### Calculated ionisation energy, minimum direct gap and electron affinity of films that contain aluminium

The table lists the ionisation energy, minimum direct gap and electron affinity of 9 films that contain aluminium, calculated with HSE06@PBE in GPAW 26.7.0. The geometries used here come from an earlier relaxation with r2SCAN.

| crystal | crystal structure | film | ionisation energy (eV) | minimum direct gap (eV) | electron affinity (eV) |
|---|---|---|---|---|---|
| GaAlSb2(010) | Pmc2_1 | 15.0 Å | 4.9 | 1.279 | 3.729 |
| AlSb(11-20) | wurtzite | 13.0 Å | 5.2 | 1.806 | 3.602 |
| AlIn2P3(010) | Cc | 10.5 Å | 5.7 | 2.179 | 3.552 |
| AlGa2As2P(010) | Imm2 | 7.9 Å | 5.6 | 2.195 | 3.826 |
| AlAs(110) | zinc blende | 12.0 Å | 5.7 | 2.283 | 4.032 |
| AlGaAsP(11-20) | P3m1 | 3.9 Å | 6.1 | 2.797 | 3.433 |
| Al2GaAsP2(010) | Imm2 | 3.9 Å | 6.1 | 2.874 | 3.277 |
| AlInO3(11-20) | R3c | 5.2 Å | 7.6 | 3.111 | 4.480 |
| AlN(110) | zinc blende | 15.5 Å | 6.6 | 4.279 | 2.497 |

AlN(110) shows the largest minimum direct gap in the table (4.279 eV), while GaAlSb2(010) shows the smallest minimum direct gap (1.279 eV). The ionisation energy and the minimum direct gap tend to rise together in this table. Take AlIn2P3(010) and AlGa2As2P(010). The ionisation energy of AlIn2P3(010) is higher, 5.7 eV against 5.6 eV, but its minimum direct gap, 2.179 eV, is smaller than that of AlGa2As2P(010), 2.195 eV.